**Band gap, ionisation energy and electron affinity of films that contain tin**

What follows are the calculated band gap, ionisation energy and electron affinity of 9 films that contain tin. The method was WC, and the program was GPAW 26.7.0. The geometries used here were relaxed in advance with r2SCAN.

<table>
<tr><th>crystal</th><th>crystal structure</th><th>film</th><th>band gap (eV)</th><th>ionisation energy (eV)</th><th>electron affinity (eV)</th></tr>
<tr><td>Si3GeSn2(11-20)</td><td>P3m1</td><td>4.1 Å, H-capped</td><td>1.976</td><td>4.93</td><td>2.96</td></tr>
<tr><td>Sr2TiSnO6(100)</td><td>I4/m</td><td>11.2 Å</td><td>2.666</td><td>6.34</td><td>3.67</td></tr>
<tr><td>SnSiO4(010)</td><td>P2_12_12</td><td>7.4 Å</td><td>1.551</td><td>6.84</td><td>5.29</td></tr>
<tr><td>ZnSnAs2(110)</td><td>I-42d</td><td>10.3 Å</td><td>0.299</td><td>4.87</td><td>4.57</td></tr>
<tr><td>GeSnTeSe(11-20)</td><td>R3m</td><td>6.3 Å</td><td>0.603</td><td>4.85</td><td>4.25</td></tr>
<tr><td>Rb2SnBr6(111)</td><td>Fm-3m</td><td>12.3 Å</td><td>1.432</td><td>6.24</td><td>4.81</td></tr>
<tr><td>Si4GeSn(010)</td><td>Imm2</td><td>12.0 Å, H-capped</td><td>0.401</td><td>4.10</td><td>3.70</td></tr>
<tr><td>TiSnS4(110)</td><td>Imma</td><td>5.0 Å</td><td>0.866</td><td>6.05</td><td>5.18</td></tr>
<tr><td>Sn3Te2Se(11-20)</td><td>P-3m1</td><td>8.7 Å</td><td>0.684</td><td>4.49</td><td>3.80</td></tr>
</table>

At the top of the band gap scale sits Sr2TiSnO6(100), with 2.666 eV. At the bottom sits ZnSnAs2(110), with 0.299 eV. Crystals with a larger band gap tend to have a higher ionisation energy as well.

Si3GeSn2(11-20) and Rb2SnBr6(111) go against this tendency. Si3GeSn2(11-20) has the larger band gap, 1.976 eV against 1.432 eV. Yet its ionisation energy is lower, 4.93 eV against 6.24 eV. A similar case involves Sn3Te2Se(11-20) and ZnSnAs2(110). Here Sn3Te2Se(11-20) has the larger band gap of the two, 0.684 eV compared with 0.299 eV. But its ionisation energy, 4.49 eV, is lower than the 4.87 eV found for ZnSnAs2(110).